## Calculated minimum direct gaps for crystals of four elements

This table lists the minimum direct gaps of 8 crystals of four elements. The values were calculated with revPBE in GPAW. The crystal structures had been relaxed with PBE before these calculations. The mean atomic mass follows from the formula alone. No calculation was needed for it.

```
crystal            minimum direct gap (eV)  mean atomic mass (u)
TiSnPb2O6 (Fm-3m)                     2.56                 67.70
Ba3HfTi2O9 (Cmmm)                     2.22                 55.35
Y3AlIn2N6 (P4mm)                      0.53                 50.62
BaSrHf2O6 (Cmmm)                      3.84                 67.79
NaYZr2O6 (Amm2)                       4.06                 39.03
GaHgS2Cl (P2/m)                       1.04                 73.98
ZrTiPb2O6 (R3m)                       2.82                 64.95
Ba2SrZr3O9 (Amm2)                     3.50                 52.00
```

There is no obvious pattern linking the mean atomic mass to the minimum direct gap in these data. Among these crystals, the minimum direct gap is largest for NaYZr2O6, with 4.06 eV. It is smallest for Y3AlIn2N6, with 0.53 eV.